**Crystals of three elements: transverse speeds of sound**

We calculated the transverse speeds of sound of 13 crystals of three elements with PET-OMat-S, using UPET 0.3.1. The results are collected in the table. We did not compute the mean atomic mass. It was obtained from the chemical formula.

```json
[
  {"crystal": "ScIn3C3", "structure": "P6_3/mmc", "mean atomic mass (u)": 61, "transverse speed of sound (km/s)": 3.1},
  {"crystal": "InFePd6", "structure": "P4/mmm", "mean atomic mass (u)": 101, "transverse speed of sound (km/s)": 2.2},
  {"crystal": "TiNb2Si6", "structure": "C222", "mean atomic mass (u)": 45, "transverse speed of sound (km/s)": 4.8},
  {"crystal": "CoIr3W2", "structure": "R-3m", "mean atomic mass (u)": 167, "transverse speed of sound (km/s)": 2.9},
  {"crystal": "Pt4Si3Ge", "structure": "P2_1", "mean atomic mass (u)": 117, "transverse speed of sound (km/s)": 2.1},
  {"crystal": "Pb4Se3S5", "structure": "Cm", "mean atomic mass (u)": 102, "transverse speed of sound (km/s)": 1.5},
  {"crystal": "NiPtSn2", "structure": "P-3m1", "mean atomic mass (u)": 123, "transverse speed of sound (km/s)": 2.0},
  {"crystal": "TaAl2C2", "structure": "P6_3/mmc", "mean atomic mass (u)": 52, "transverse speed of sound (km/s)": 3.3},
  {"crystal": "NiCu2Ru", "structure": "Cm", "mean atomic mass (u)": 72, "transverse speed of sound (km/s)": 2.5},
  {"crystal": "Ti2VFe3", "structure": "P-3m1", "mean atomic mass (u)": 52, "transverse speed of sound (km/s)": 3.2},
  {"crystal": "Zr7HfS4", "structure": "Cm", "mean atomic mass (u)": 79, "transverse speed of sound (km/s)": 2.8},
  {"crystal": "MnFe6Pt", "structure": "Cmmm", "mean atomic mass (u)": 73, "transverse speed of sound (km/s)": 2.6},
  {"crystal": "In3SbP2", "structure": "Pmm2", "mean atomic mass (u)": 88, "transverse speed of sound (km/s)": 2.3}
]
```

On the whole, the mean atomic mass tended to be lower where the transverse speed of sound was higher. The trend did not hold for CoIr3W2 and InFePd6: CoIr3W2 had the higher transverse speed of sound (2.9 km/s, against 2.2 km/s for InFePd6), but its mean atomic mass, 167 u, was higher than that of InFePd6, 101 u. Zr7HfS4 and NiCu2Ru also went against the trend: Zr7HfS4 had the higher transverse speed of sound (2.8 km/s against 2.5 km/s), yet its mean atomic mass was higher than that of NiCu2Ru (79 u against 72 u).